**Calculated Fermi velocity, density of states near the Fermi level and maximum atomic spin moment of crystals that contain carbon**

The table lists the Fermi velocity, density of states near the Fermi level and maximum atomic spin moment of 8 crystals that contain carbon, as calculated with PBEsol in Quantum ESPRESSO. The crystal structures had been relaxed with PBE before these calculations. Whether every one of these crystals can actually be made is not shown by such calculations, and some are known only on paper.

| crystal | structure | mean Fermi velocity (×10⁵ m/s) | DOS within 0.2 eV of the Fermi level (states/eV per atom) | max. spin moment of an atom (μB) |
|---|---|---|---|---|
| CoBC | P-6m2 | 1.866 | 1.03 | 1.6 |
| HfVC | P3m1 | 2.100 | 1.08 | 0.2 |
| NbCrCN | R3m | 3.648 | 0.35 | 1.8 |
| CrFeCN | P3m1 | 2.373 | 0.70 | 1.3 |
| RuBC | P-6m2 | 3.706 | 0.86 | 0.5 |
| MnBC | P-6m2 | 4.739 | 0.31 | 3.3 |
| TiCrCN | R3m | 2.597 | 0.69 | 1.7 |
| HfCrCN | P4/mmm | 3.924 | 0.46 | 2.1 |

In general, the maximum atomic spin moment is smaller where the density of states near the Fermi level is higher. This does not hold for every pair. CoBC has a higher density of states near the Fermi level than CrFeCN (1.03 states/eV per atom against 0.70 states/eV per atom), but a larger maximum atomic spin moment (1.6 μB against 1.3 μB). Of all crystals in the table, HfVC has the smallest maximum atomic spin moment (0.2 μB) and MnBC the largest (3.3 μB).